Each row of the table is one of 8 crystals that contain aluminium. The columns hold maximum zone-centre phonon frequency without LO shift, volume per atom and formation energy. These were obtained from calculations with PBEsol in Quantum ESPRESSO.

<table>
<tr><th>crystal</th><th>max. phonon at Γ, no LO shift (cm⁻¹)</th><th>volume per atom (Å³)</th><th>formation energy (eV/atom)</th></tr>
<tr><td>Y2ScAlO6 (R-3)</td><td>715</td><td>11.24</td><td>-3.490</td></tr>
<tr><td>ScAlP2 (P3m1)</td><td>387</td><td>22.88</td><td>-0.690</td></tr>
<tr><td>Al4P3N (P-43m)</td><td>517</td><td>17.35</td><td>-0.636</td></tr>
<tr><td>VAlFe2 (Heusler)</td><td>391</td><td>11.20</td><td>-0.456</td></tr>
<tr><td>AlCo (WC type)</td><td>401</td><td>11.86</td><td>-0.311</td></tr>
<tr><td>AlGaIn2As4 (P-4m2)</td><td>354</td><td>25.36</td><td>-0.268</td></tr>
<tr><td>MgAl2 (CdI2 type)</td><td>282</td><td>18.09</td><td>0.028</td></tr>
<tr><td>Al3W2 (I4/mmm)</td><td>356</td><td>15.18</td><td>0.090</td></tr>
</table>

The data show an inverse tendency. A higher formation energy generally comes with a lower maximum zone-centre phonon frequency without LO shift. Compare AlCo with ScAlP2. The formation energy is -0.311 eV/atom for AlCo and -0.690 eV/atom for ScAlP2, so it is higher for AlCo. The maximum zone-centre phonon frequency without LO shift is 401 cm⁻¹ for AlCo and 387 cm⁻¹ for ScAlP2, which is higher for AlCo.